Below are 8 point defects in crystals that contain hafnium with their distance to the site's neighbours and density of states near the Fermi level, calculated with PBE using CP2K.

```
crystal    crystal structure                                           defect  mean distance to neighbours (Å)  DOS within 0.4 eV of the Fermi level (states/eV per atom)
ZrHf                 WC type                                         12.5% Ta                             3.15                                                        1.1
Hf2Ag                 I4/mmm                                           25% Sc                             3.10                                                        0.6
HfGe2                   Cmcm                                           25% Bi                             3.04                                                        0.5
Zr2HfN3                P-3m1                                          8.33% C                             2.28                                                        0.3
ZrHfSeC                  R3m  25% P, −2.4% biaxial strain in the (0001) plane                             2.73                                                        0.3
HfTiBN                   R3m                                          14.3% C                             2.25                                                        0.3
Hf2TiC3                 P2/m                                         12.5% Sc                             2.33                                                        0.2
ZrHfAl4C5                R3m                                            20% N                             2.06                                                        0.1
```

- Ordering the crystals by rising distance to the site's neighbours puts them roughly in order of rising density of states near the Fermi level too.
- Hf2TiC3 with 12.5% Sc and HfTiBN with 14.3% C are an exception. Hf2TiC3 with 12.5% Sc has a larger distance to the site's neighbours than HfTiBN with 14.3% C (2.33 Å and 2.25 Å), but a lower density of states near the Fermi level (0.2 states/eV per atom and 0.3 states/eV per atom).
- The distance to the site's neighbours is largest for ZrHf with 12.5% Ta (3.15 Å) and smallest for ZrHfAl4C5 with 20% N (2.06 Å).
- In the table, 3 crystals contain carbon. Their mean distance to the site's neighbours is 2.37 Å, compared with 2.76 Å for the rest.